### Distance to the site's neighbours, change in volume per atom and substitution energy of point defects in crystals that contain aluminium

For 7 point defects in crystals that contain aluminium, the table reports the distance to the site's neighbours, change in volume per atom and substitution energy. These are calculated values: UPET was used with PET-OMat-S+D3(BJ) throughout.

```
crystal        crystal structure                      defect  mean distance to neighbours (Å)  change in volume (%)  substitution energy (eV)
Sc2AlGaO6                     R3  Si-doped, cell of 40 atoms                             1.85                  −1.7                      −1.2
Na2AlInSi4O12                 C2  Li-doped, cell of 40 atoms                             2.33                  −0.9                      −0.1
AlCdAsSe                     R3m  Sn-doped, cell of 28 atoms                             2.68                   2.4                       1.3
Li2AlInSe4                   I-4  Si-doped, cell of 32 atoms                             2.30                  −0.5                       1.8
Al6GaP7                       Cm  Hg-doped, cell of 42 atoms                             2.52                   1.1                       2.1
MgAlInO4                     R3m  Sn-doped, cell of 28 atoms                             2.07                   4.5                       5.0
ScAlGa2N4                     Pm  Pb-doped, cell of 32 atoms                             2.18                   1.6                       5.7
```

Looking at the change in volume per atom and the substitution energy side by side, the two tend to rise together. Sn-doped AlCdAsSe and Hg-doped Al6GaP7 go against this tendency. The change in volume per atom of Sn-doped AlCdAsSe (2.4 %) is larger than that of Hg-doped Al6GaP7 (1.1 %), yet its substitution energy (1.3 eV) is lower than the substitution energy of Hg-doped Al6GaP7 (2.1 eV). The highest substitution energy in the table belongs to Pb-doped ScAlGa2N4, at 5.7 eV. The lowest belongs to Si-doped Sc2AlGaO6, at −1.2 eV.